# Minimum direct gap and effective hole mass across sheets that contain indium

Calculations with GLLB-SC in GPAW supplied the minimum direct gap and effective hole mass shown for the 7 sheets that contain indium in this table. Before these calculations, each structure was relaxed with r2SCAN.

| crystal | minimum direct gap (eV) | hole mass (mₑ) |
|---|---|---|
| In2SeS | 2.95 | 4.037 |
| GaInS2 | 3.31 | 3.755 |
| GaInSe2 | 2.67 | 3.414 |
| GaInTe2 | 2.21 | 2.430 |
| BaIn2Te4 | 1.52 | 0.365 |
| In4TeSe2S | 2.31 | 0.281 |
| In2TeSe | 2.08 | 0.252 |

The largest minimum direct gap in the set belongs to GaInS2 (3.31 eV), and the smallest belongs to BaIn2Te4 (1.52 eV). As a rule, though with exceptions, a crystal whose effective hole mass is larger also has a larger minimum direct gap. Among the crystals that break the pattern are In2SeS and GaInS2, where a larger effective hole mass for In2SeS (4.037 mₑ against 3.755 mₑ) goes with a smaller minimum direct gap (2.95 eV against 3.31 eV). Separating out the 4 crystals that contain tellurium gives a mean minimum direct gap of 2.03 eV for that group and 2.98 eV for the remainder.